## Ionisation energy and electron affinity of sheets that contain germanium

For 6 sheets that contain germanium, the ionisation energy and electron affinity were calculated with r2SCAN+D3(BJ), using VASP 6.6.1. The results are gathered in the table below. These calculations start from structures that had been relaxed with PBE+D3(BJ), not with the method used for the values themselves.

```
crystal	form	ionisation energy (eV)	electron affinity (eV)
CdGeI6	4 layers	6.2	6.10
GeSn3Se8	2 layers	6.1	5.63
GeS2	4 layers	5.9	4.31
GeSeS	3 layers	5.8	5.75
Ge2AsP	single layer	5.6	3.79
GaGeTe	2 layers	4.9	4.05
```

Among the crystals in the table, CdGeI6 has the largest electron affinity (6.10 eV), and Ge2AsP has the smallest electron affinity (3.79 eV). There is a tendency in the table for the ionisation energy to be higher where the electron affinity is larger. We should not read too much into this tendency. For GeSeS the electron affinity is 5.75 eV and for GeSn3Se8 it is 5.63 eV, so GeSeS has the larger electron affinity. Its ionisation energy, however, is lower, at 5.8 eV against 6.1 eV.